Computed density and volume per atom for crystals of space group P3m1

For 14 crystals of space group P3m1, we calculated the density and volume per atom with PET-MAD-S 1.6, using UPET 0.3.1, and the results are collected in the table below. The mean atomic mass listed here is fixed by the formula and is therefore not an outcome of the calculations.

| crystal | density (g/cm³) | volume per atom (Å³) | mean atomic mass (u) |
|---|---|---|---|
| Si4GeSnC2 | 4.08 | 16.68 | 41 |
| Al3InAsN3 | 4.59 | 14.15 | 39 |
| ZnBeO2 | 4.78 | 9.25 | 27 |
| ScAlIn4As6 | 4.94 | 27.48 | 82 |
| Ge11Sn5 | 5.38 | 26.87 | 87 |
| AlGa4AsN6 | 5.41 | 11.88 | 39 |
| Ge2Sn9C | 5.55 | 30.57 | 102 |
| Ga2BSb3 | 5.69 | 25.08 | 86 |
| ZrNbCN | 7.46 | 11.69 | 53 |
| MoC | 7.52 | 11.93 | 54 |
| SiPbC2 | 7.58 | 14.20 | 65 |
| LuZnCuAs2 | 8.08 | 18.65 | 91 |
| TiTaN2 | 8.61 | 12.39 | 64 |
| GePb4C3 | 8.88 | 21.91 | 117 |

As a rule, though not without exceptions, a larger volume per atom goes along with a higher mean atomic mass in this set. An exception is Si4GeSnC2: its volume per atom is larger than that of TiTaN2 (16.68 Å³ against 12.39 Å³), yet its mean atomic mass is lower (41 u against 64 u). Of all the entries, Ge2Sn9C reaches the largest volume per atom, 30.57 Å³, whereas ZnBeO2 shows the smallest, 9.25 Å³. The mean volume per atom is 24.71 Å³ among the 3 crystals that contain tin and 16.24 Å³ among the rest.